Computed values of volume per atom, effective electron mass, effective hole mass and Young's modulus for crystals of three elements

For 7 crystals of three elements, the volume per atom, effective electron mass, effective hole mass and Young's modulus were calculated with PBEsol+D3, using SIESTA, and the results are collected in the following table.

```
crystal,volume per atom (Å³),electron mass (mₑ),hole mass (mₑ),Young's modulus (GPa)
In3AsP2 (Imm2),26.30,0.03,0.072,76.0
LiZnAs (half-Heusler),16.46,0.06,0.133,106.7
Mg3Te2S (I-4m2),28.76,0.22,0.473,34.7
LiAsI4 (C2/m),31.55,0.36,0.853,33.0
Al2SeS (P6_3mc),22.73,0.49,0.452,56.4
Ca4H7F (P-43m),12.69,0.50,0.287,83.9
KPbF3 (cubic perovskite),21.20,0.74,0.313,36.1
```

The Young's modulus and the effective hole mass are seen to move in opposite directions in most cases, so that crystals with a higher Young's modulus tend to show a smaller effective hole mass. An exception to this is found in LiZnAs and In3AsP2. The Young's modulus of LiZnAs is higher (106.7 GPa against 76.0 GPa), yet its effective hole mass is larger, at 0.133 mₑ compared with 0.072 mₑ. Of the crystals listed, LiZnAs has the highest Young's modulus (106.7 GPa), while LiAsI4 has the lowest Young's modulus (33.0 GPa).